Computed density and volume per atom of crystals of space group Pmm2

I ran PBE calculations in VASP 6.6.1 for 10 crystals of space group Pmm2, and the table gives the density and volume per atom that came out of them. The column for mean atomic mass needs no calculation. It follows from the formula of each crystal. I should add that such calculations leave open whether each of these crystals can be made. Some of them exist only on paper.

```
crystal        density (g/cm³)  mean atomic mass (u)  volume per atom (Å³)
CdCuSeS                    5.1                  71.7                 23.29
In2B2SbAs2P                5.4                  69.2                 21.46
Zr2HfTi4NbSi8              5.6                  54.4                 16.02
Ga4AsN3                    5.8                  49.5                 14.17
Zr3NbO8                    6.0                  41.2                 11.38
Mg3Cd3Cu2O8                6.1                  41.6                 11.38
KNaLa2Sn4O12               6.1                  50.3                 13.76
TiVCu2                     6.9                  56.5                 13.57
Ag2PdSn                   10.0                 110.2                 18.21
Ta8C3N5                   14.6                  97.1                 11.02
```

Of all the crystals here, Ta8C3N5 has the highest density (14.6 g/cm³), while CdCuSeS has the lowest (5.1 g/cm³). On the whole, the density is lower where the volume per atom is larger, though not in every case. The tendency does not hold for Ag2PdSn and Zr3NbO8. The volume per atom of Ag2PdSn is 18.21 Å³ and that of Zr3NbO8 is 11.38 Å³, but the density of Ag2PdSn, 10.0 g/cm³, is higher than the 6.0 g/cm³ of Zr3NbO8. The mean atomic mass explains why Ag2PdSn is denser than Zr3NbO8 despite its larger volume per atom. It is 110.2 u for Ag2PdSn but only 41.2 u for Zr3NbO8.